# A table of ionisation energy, band gap and electron affinity for films with (001) faces

Using HSE06@PBE in GPAW, we calculated the ionisation energy, band gap and electron affinity of 11 films with (001) faces, and the results are listed below. For the record, PBE was used to relax the crystal structures before these values were calculated.

\begin{tabular}{lrrrrr}
\hline
crystal & crystal structure & film & ionisation energy (eV) & band gap (eV) & electron affinity (eV) \\
\hline
SnO2(001) & rutile & 9.7 Å & 7.880 & 2.02 & 5.9 \\
GeSnO4(001) & P2\_1/c & 7.7 Å & 8.626 & 2.80 & 5.8 \\
SrSnO3(001) & Pnma & 8.7 Å & 7.183 & 2.60 & 4.6 \\
AgBr(001) & rock salt & 14.6 Å & 6.410 & 2.10 & 4.3 \\
ZnO(001) & rock salt & 6.5 Å & 6.554 & 2.29 & 4.3 \\
Al4GeO8(001) & C2/m & 22.8 Å & 7.937 & 3.69 & 4.2 \\
MgTe(001) & – & 12 Å, Te at the surface & 5.433 & 1.35 & 4.1 \\
Na4SnS4(001) & P-42\_1c & 14.0 Å & 6.640 & 3.00 & 3.6 \\
PbS(001) & rock salt & 12.1 Å & 4.876 & 1.82 & 3.1 \\
HfO2(001) & P2\_1/c & 7.9 Å & 8.444 & 6.12 & 2.3 \\
NaBr(001) & rock salt & 12.1 Å & 7.275 & 5.28 & 2.0 \\
\hline
\end{tabular}

Crystals with a larger band gap tend to have a higher ionisation energy as well, though there are exceptions. Exceptions exist. Take Na4SnS4(001): its band gap, 3.00 eV, is larger than that of SnO2(001), 2.02 eV. Yet its ionisation energy, 6.640 eV, is lower than that of SnO2(001), 7.880 eV.

The 6 crystals that contain oxygen have a mean ionisation energy of 7.771 eV. The rest average 6.127 eV. The highest ionisation energy in the table belongs to GeSnO4(001) (8.626 eV). The lowest ionisation energy belongs to PbS(001) (4.876 eV).